Calculated values of gap between filled and empty levels and maximum atomic spin moment for 8 point defects in crystals that contain oxygen follow. All runs used PBEsol in Quantum ESPRESSO.

```
crystal       crystal structure                               defect  gap between filled and empty levels (eV)  max. spin moment of an atom (μB)
SnSiO4                   C222_1            N-doped, cell of 24 atoms                                     1.048                               0.6
KBe2BO3F2                   R32           As-doped, cell of 36 atoms                                     0.893                               0.2
LaSc3B4O12                  R32                             12.5% Ge                                     0.635                               0.1
Zr3GeO8                   I-42m            V-doped, cell of 24 atoms                                     0.554                               0.9
BaLi2MgAsPO8                 P3                             16.7% Hg                                     0.094                               0.2
ScGaCu2O4                 P-3m1  Cu-on-Sc antisite, cell of 32 atoms                                     0.000                               0.8
Al4Bi2O9                   Pbam         Bi vacancy, cell of 29 atoms                                     0.000                               0.4
GeSn3O8                      P2           Ga-doped, cell of 24 atoms                                     0.000                               0.1
```

There is no evident relation between maximum atomic spin moment and gap between filled and empty levels in these data.